## Calculated density of states near the Fermi level, work function and mean nearest-neighbour distance of films with (0001) faces

This section reports density of states near the Fermi level, work function and mean nearest-neighbour distance of 6 films with (0001) faces, computed with r2SCAN+SOC in the unnamed plane-wave code.

```
crystal	crystal structure	film	DOS within 0.2 eV of the Fermi level (states/eV per atom)	work function (eV)	mean nearest-neighbour distance (Å)
Li2AuP(0001)	P6_3/mmc	11.7 Å	0.1	1.684	2.5063
Cu2Ag(0001)	–	7 Å, Cu at the surface	0.3	4.546	2.6765
AgPd2(0001)	–	7 Å, Pd at the surface	0.7	5.264	2.8126
Ag(0001)	–	7 Å, Ag at the surface	0.3	4.480	2.8521
AgAu2(0001)	–	7 Å, Au at the surface	0.3	4.934	2.8521
Ag3Au2(0001)	R-3m	11.8 Å	0.3	4.567	2.8933
```

A higher density of states near the Fermi level mostly goes with a larger work function in this set. At the upper end of the work function range is AgPd2(0001) with 5.264 eV. At the lower end is Li2AuP(0001) with 1.684 eV.